Using PET-OMAD-S in UPET, we calculated the elastic constant C12, heat capacity at 300 K and elastic constant C11 of 8 crystals of the CsCl type, and the results are collected in the table below.

```
crystal  C12 (GPa)  isobaric heat capacity at 300 K (J/(K·mol of atoms))  C11 (GPa)
SrMg         16.03                                                  25.1         27
GaNi        151.06                                                  25.1        156
AlCo        126.54                                                  21.7        287
WMo         198.13                                                  23.7        441
AlNi        139.63                                                  23.0        188
ScNi         85.93                                                  24.1        160
ScAg         74.56                                                  24.6        107
InNi        113.14                                                  25.3        151
```

Of all the crystals here, InNi has the highest heat capacity at 300 K, at 25.3 J/(K·mol of atoms), and AlCo the lowest heat capacity at 300 K, at 21.7 J/(K·mol of atoms). On the whole, crystals with a higher heat capacity at 300 K have a lower elastic constant C11, though the rule is not strict. One pair that breaks the pattern is GaNi and ScAg. Although GaNi has a higher heat capacity at 300 K (25.1 J/(K·mol of atoms), compared with 24.6 J/(K·mol of atoms) for ScAg), its elastic constant C11 is higher (156 GPa, compared with 107 GPa). The series AlNi 23.0 J/(K·mol of atoms), GaNi 25.1 J/(K·mol of atoms), InNi 25.3 J/(K·mol of atoms) shows the heat capacity at 300 K increasing steadily as one element is swapped for the next one down its group.